Below are the Poisson's ratio and elastic constant C13 of 11 crystals of space group R-3m that contain oxygen, as calculated using PET-OMat-S in UPET.

| crystal | Poisson's ratio | C13 (GPa) |
|---|---|---|
| PtSnO2 | 0.4131 | 113.0 |
| AuAsO2 | 0.4001 | 101.0 |
| CuPdO2 | 0.3801 | 118.1 |
| GaAuO2 | 0.3371 | 92.2 |
| AlGaAu2O4 | 0.3190 | 86.0 |
| Zn2Ni3O5 | 0.3171 | 124.6 |
| CaPd4O8 | 0.3151 | 46.4 |
| Na2MgMn3O8 | 0.3125 | 68.3 |
| AlAgO2 | 0.3065 | 56.9 |
| AlCuO2 | 0.3048 | 81.6 |
| Li3Ni3RuO8 | 0.2826 | 37.9 |

PtSnO2 shows the highest Poisson's ratio in the table, at 0.4131, whilst Li3Ni3RuO8 shows the lowest, at 0.2826. The data suggest that the Poisson's ratio is generally higher for crystals with a higher elastic constant C13. Compare Zn2Ni3O5 with AuAsO2: elastic constant C13 124.6 GPa against 101.0 GPa, Poisson's ratio 0.3171 against 0.4001. Here the higher elastic constant C13 comes with a lower Poisson's ratio, contrary to the tendency.